The table below lists the effective electron mass and band gap of 8 crystals that contain nitrogen, all calculated with optB88-vdW in VASP 6.6.1. The structures used here were relaxed beforehand with a different method, PBE.

\begin{tabular}{lrrr}
\hline
crystal & structure & electron mass (mₑ) & band gap (eV) \\
\hline
ScAl2GaN4 & Pm & 0.278 & 2.90 \\
Al3Ga2BN6 & P3m1 & 0.297 & 2.89 \\
Sc2AlGaN4 & Pm & 0.352 & 2.70 \\
Sc2Al3BN6 & P3m1 & 0.688 & 2.27 \\
Hf3Si3N8 & P-6 & 0.428 & 2.23 \\
Zr3Si3N8 & P-6 & 0.470 & 2.13 \\
ScInN2 & R-3m & 0.727 & 1.88 \\
Y2Sc2AlInN6 & C2 & 0.430 & 1.15 \\
\hline
\end{tabular}

The largest band gap belongs to ScAl2GaN4, at 2.90 eV. At the other end sits Y2Sc2AlInN6, whose band gap of 1.15 eV is the smallest in the table. As a general pattern, the effective electron mass tends to be smaller where the band gap is larger. Some crystals may not follow it. Not every pair follows it. Compare Sc2Al3BN6 and Y2Sc2AlInN6: the band gap of Sc2Al3BN6 is 2.27 eV, that of Y2Sc2AlInN6 is 1.15 eV, but for the effective electron mass we find 0.688 mₑ for Sc2Al3BN6 and 0.430 mₑ for Y2Sc2AlInN6, so the effective electron mass of Sc2Al3BN6 is larger. Compare Sc2Al3BN6 and Hf3Si3N8: their band gap is nearly the same (2.27 eV and 2.23 eV), but their effective electron mass differs clearly (0.688 mₑ and 0.428 mₑ). Here is another way to group the data. Taking only the 3 crystals that contain gallium, the mean band gap is 2.83 eV. All the others give 1.93 eV.

One caution: a calculation like this cannot show that all of these crystals can be made, and some of them exist only on paper.